For 8 films with (001) faces that contain oxygen we compute the minimum direct gap and electron affinity with PBEsol, using Quantum ESPRESSO 7.5, and collect the results in the table below. A relaxation with PBE precedes these calculations and fixes the crystal structures.

| crystal | crystal structure | film | minimum direct gap (eV) | electron affinity (eV) |
|---|---|---|---|---|
| HfGeO4(001) | I4_1/a | 10.6 Å | 3.752 | 4.033 |
| SiO2(001) | P4_12_12 | 8.9 Å | 3.553 | 4.636 |
| ZrHfO4(001) | P2_1/c | 10.8 Å | 3.528 | 3.026 |
| HfSiO4(001) | P2_1/c | 10.0 Å | 3.327 | 2.556 |
| Sr2ZrHfO6(001) | P2_1/c | 5.9 Å | 3.250 | 1.835 |
| ZrO2(001) | I4_1/amd | 10.8 Å | 3.227 | 2.885 |
| ScTaO4(001) | P2/c | 7.7 Å | 2.989 | 3.530 |
| Si2Ge3O10(001) | – | 7 Å, Si at the surface | 0.616 | 7.022 |

In this table the minimum direct gap and the electron affinity show no clear relation.